Volume per atom and formation energy, computed for crystals that contain bismuth

Below you'll find the volume per atom and formation energy of 11 crystals that contain bismuth. Everything was calculated in GPAW at the PBEsol level. The mean atomic mass is fixed by the formula alone and isn't an output of the calculations.

| crystal | structure | volume per atom (Å³) | mean atomic mass (u) | formation energy (eV/atom) |
|---|---|---|---|---|
| GeBi2Te2Se2 | Imm2 | 30.0 | 129.1 | −0.1303 |
| TaBiO4 | P-4m2 | 12.2 | 75.7 | −2.0259 |
| Ca3BiPO8 | R3m | 13.6 | 37.6 | −2.2434 |
| Mg3Cu3Bi4 | P-43m | 26.1 | 109.9 | 0.1318 |
| AuBi3 | Cu3Au type | 26.9 | 206.0 | 0.1501 |
| NbBi2Te3 | P-3m1 | 28.1 | 148.9 | 0.1814 |
| LiAg2Bi | Heusler | 19.7 | 107.9 | −0.1295 |
| Ba2TaBiO6 | Fm-3m | 15.8 | 76.1 | −2.5694 |
| InTl2BiF6 | Fm-3m | 20.7 | 84.7 | −1.8540 |
| KTiBiO4 | P4/nmm | 13.8 | 51.4 | −2.1747 |
| GaInBiAs | Cm | 29.7 | 117.1 | −0.0622 |

In most cases, a crystal with a higher formation energy also has a higher mean atomic mass. Mg3Cu3Bi4 and GeBi2Te2Se2 don't follow the trend. The formation energy of Mg3Cu3Bi4 is 0.1318 eV/atom, that of GeBi2Te2Se2 −0.1303 eV/atom, yet Mg3Cu3Bi4 has the lower mean atomic mass: 109.9 u against 129.1 u. Averaged over the 4 crystals that contain oxygen, formation energy comes to −2.2534 eV/atom. For all the others it's −0.2447 eV/atom. The range of formation energy runs from −2.5694 eV/atom for Ba2TaBiO6 up to 0.1814 eV/atom for NbBi2Te3.